PBEsol calculations in VASP supplied the effective electron mass, mean nearest-neighbour distance and minimum direct gap of the 9 crystals that contain nitrogen in the following table.

| crystal | structure | electron mass (mₑ) | mean nearest-neighbour distance (Å) | minimum direct gap (eV) |
|---|---|---|---|---|
| ScAl3B2N6 | Cm | 1.9 | 1.6761 | 1.52 |
| LaBN2 | P-1 | 1.5 | 1.7062 | 2.24 |
| CsCSN | Pbcm | 1.0 | 1.8104 | 4.00 |
| MgSiGeSnN4 | Cm | 0.6 | 1.8480 | 1.57 |
| Sc3BN4 | P2_1/m | 0.5 | 1.8740 | 0.43 |
| Al5InN6 | P31m | 0.3 | 1.9082 | 3.01 |
| Sb3N5 | Cmcm | 0.1 | 2.0578 | 0.38 |
| HfGeN2 | C2/m | 0.4 | 2.1529 | 1.18 |
| YGa2N3 | P-3m1 | 0.3 | 2.1999 | 1.34 |

ScAl3B2N6 shows the largest effective electron mass in the table (1.9 mₑ), Sb3N5 the smallest (0.1 mₑ). On the whole, the effective electron mass is smaller where the mean nearest-neighbour distance is larger. An exception is HfGeN2: its mean nearest-neighbour distance is larger than that of Al5InN6 (2.1529 Å against 1.9082 Å), yet its effective electron mass is larger (0.4 mₑ against 0.3 mₑ).